**Point defects in crystals that contain selenium: maximum atomic spin moment and distance to the site's neighbours**

The maximum atomic spin moment and distance to the site's neighbours in this table were calculated for 17 point defects in crystals that contain selenium with PBE. The calculations were run in the unnamed code.

| crystal | crystal structure | defect | max. spin moment of an atom (μB) | mean distance to neighbours (Å) |
|---|---|---|---|---|
| MgSeO4 | Cmcm | V-doped, cell of 36 atoms | 0.168 | 1.72 |
| TiSe2O6 | P2_1/c | Ta-doped, cell of 36 atoms | 0.252 | 1.99 |
| Cr2SiGeSe6 | – | Ga-doped, sheet, cell of 40 atoms | 2.852 | 2.42 |
| NbAu3Se3S | R3m | Mo-doped, cell of 32 atoms | 0.536 | 2.44 |
| TaWSe4 | – | Fe-doped, sheet, cell of 36 atoms | 0.000 | 2.45 |
| CrAgSe2 | R3m | Co-doped, +1% biaxial strain in the (0001) plane, cell of 28 atoms | 2.883 | 2.54 |
| SnSe2 | I-42d | P-doped, cell of 30 atoms | 0.433 | 2.55 |
| FeCuSeO | P3m1 | 25% Cl | 3.325 | 2.56 |
| AlInHgSe2S2 | C2 | Ag-doped, cell of 35 atoms | 0.142 | 2.58 |
| NaSc2AgTe2Se2 | P4/mmm | Ni-doped, cell of 32 atoms | 0.843 | 2.69 |
| Al2TeSe | – | Bi-doped, sheet, cell of 48 atoms | 0.146 | 2.75 |
| Sb2Se3 | – | 4.17% Ge, sheet | 0.154 | 2.75 |
| RbCa2AsSe | I-4m2 | P-doped, cell of 25 atoms | 0.384 | 2.76 |
| Mg4ZnHgSe2S4 | Cm | Bi-doped, cell of 24 atoms | 0.191 | 2.78 |
| MgCdSe2 | P3m1 | Sb-doped, cell of 36 atoms | 0.210 | 2.79 |
| InBiSe3 | – | Ca-doped, sheet, cell of 35 atoms | 0.051 | 2.95 |
| EuY2Se4 | I-42d | Ca-doped, cell of 28 atoms | 6.650 | 3.10 |

Among these crystals, Ca-doped EuY2Se4 has the largest maximum atomic spin moment, at 6.650 μB, and Fe-doped TaWSe4 the smallest, at 0.000 μB. For the crystals listed, the distance to the site's neighbours and the maximum atomic spin moment appear to be unrelated in any clear way. FeCuSeO with 25% Cl and Ag-doped AlInHgSe2S2 differ little in distance to the site's neighbours (2.56 Å and 2.58 Å) but clearly in maximum atomic spin moment (3.325 μB and 0.142 μB).